The table below collects the calculated defect formation energy and maximum shift of a host atom of 9 silicon vacancies, obtained with r2SCAN in VASP.

| crystal | crystal structure | defect | defect formation energy (eV) | max. shift of a host atom (Å) |
|---|---|---|---|---|
| TaAlSiC | R3m | Si vacancy, cell of 27 atoms | 1.5 | 0.22 |
| Si11Sn | Cm | Si vacancy (site 9 of 11), cell of 35 atoms | 3.8 | 0.50 |
| Ge2SiN4 | I-42d | Si vacancy, cell of 27 atoms | 10.5 | 0.13 |
| Ti3IrSi4 | Pm | Si vacancy (site 4 of 4), cell of 31 atoms | 1.6 | 0.20 |
| Si5SnC6 | P3m1 | Si vacancy (site 2 of 5), cell of 47 atoms | 7.0 | 0.26 |
| TiCoSi | P-62m | Si vacancy (next to 3 Co and 6 Ti), cell of 26 atoms | 3.5 | 0.23 |
| SiGeSn2 | P-4m2 | Si vacancy, cell of 31 atoms | 1.5 | 0.47 |
| Si3Sn | Pmn2_1 | Si vacancy (next to 4 Si), cell of 31 atoms | 2.2 | 2.25 |
| W2MoSi5Ge | Cm | Si vacancy (next to 3 Ge, 1 Mo, 2 Si and 4 W), cell of 26 atoms | 2.3 | 0.18 |

Between the Si vacancy in Ge2SiN4 and the Si vacancy in Si3Sn lies the full spread in maximum shift of a host atom, from 0.13 Å to 2.25 Å. Within this set, knowing the maximum shift of a host atom gives no clear indication of the defect formation energy. Averaged over the 4 crystals that contain tin, the maximum shift of a host atom comes to 0.87 Å, while the others average 0.19 Å. The defects are neutral, and their energies are for atoms exchanged with the pure elements.